## Computed band gap and volume per atom of selected crystals of space group Pm-3m

This table gives band gap and volume per atom for 10 crystals of space group Pm-3m. None of these values are measured. They come from r2SCAN+D4 calculations carried out in the unnamed plane-wave code. The mean atomic mass in the table is not a result of the calculations. It follows directly from the formula.

| crystal | mean atomic mass (u) | band gap (eV) | volume per atom (Å³) |
|---|---|---|---|
| NaLi3H4 | 6 | 4.10 | 9.634 |
| Na3LiH4 | 10 | 4.13 | 12.430 |
| NaLi3F4 | 15 | 9.00 | 9.231 |
| Na3LiF4 | 19 | 7.68 | 11.243 |
| Mg3ZnO4 | 25 | 3.10 | 9.338 |
| SrCa3O4 | 34 | 3.89 | 14.621 |
| Na3SI | 46 | 3.17 | 29.155 |
| Sr3CaO4 | 46 | 3.82 | 16.297 |
| Cs3SF | 90 | 2.70 | 35.648 |
| Cs3TeF | 109 | 2.82 | 39.484 |

The volume per atom ranges from 9.231 Å³ for NaLi3F4 to 39.484 Å³ for Cs3TeF. The volume per atom and the mean atomic mass tend to go together in this table: a larger volume per atom usually comes with a higher mean atomic mass.

Na3LiH4 and Mg3ZnO4 go against this trend. Na3LiH4 has the larger volume per atom of the two (12.430 Å³ against 9.338 Å³), yet its mean atomic mass (10 u) is lower than that of Mg3ZnO4 (25 u). The same kind of deviation appears when NaLi3H4 is compared with NaLi3F4. The volume per atom is larger for NaLi3H4 than for NaLi3F4, at 9.634 Å³ and 9.231 Å³ respectively, whereas the mean atomic mass is lower for NaLi3H4 than for NaLi3F4, at 6 u against 15 u. The 4 crystals that contain lithium have a mean volume per atom of 10.634 Å³, compared with 24.091 Å³ for the others.